Table of density of states near the Fermi level, mean nearest-neighbour distance and surface energy for films with (101) faces

This table collects calculated density of states near the Fermi level, mean nearest-neighbour distance and surface energy for 7 films with (101) faces, obtained with PBE in SIESTA.

```
crystal        crystal structure    film  DOS within 0.2 eV of the Fermi level (states/eV per atom)  mean nearest-neighbour distance (Å)  surface energy (J/m²)
CuO(101)                P4_2/mmc   5.0 Å                                                        0.7                                 1.87                   0.69
La2BiO2(101)              I4/mmm   3.9 Å                                                        0.5                                 2.50                   0.78
SrNi2As2(101)             I4/mmm  11.6 Å                                                        0.7                                 2.50                   0.84
BaNi2P2(101)              I4/mmm   7.5 Å                                                        0.8                                 2.43                   0.91
SrNi2Ge2(101)             I4/mmm  11.5 Å                                                        0.7                                 2.49                   1.14
AuPt(101)                 P4/mmm   3.7 Å                                                        1.4                                 2.74                   1.58
TiCu(101)                 P4/nmm  16.6 Å                                                        0.8                                 2.59                   2.39
```

AuPt(101) has the largest mean nearest-neighbour distance in the set, 2.74 Å, while CuO(101) has the smallest mean nearest-neighbour distance, 1.87 Å. Crystals with a larger mean nearest-neighbour distance tend to have a higher surface energy. An exception appears when La2BiO2(101) is compared with BaNi2P2(101). With a mean nearest-neighbour distance of 2.50 Å against 2.43 Å, La2BiO2(101) has the larger mean nearest-neighbour distance, while its surface energy (0.78 J/m²) is lower than that of BaNi2P2(101) (0.91 J/m²).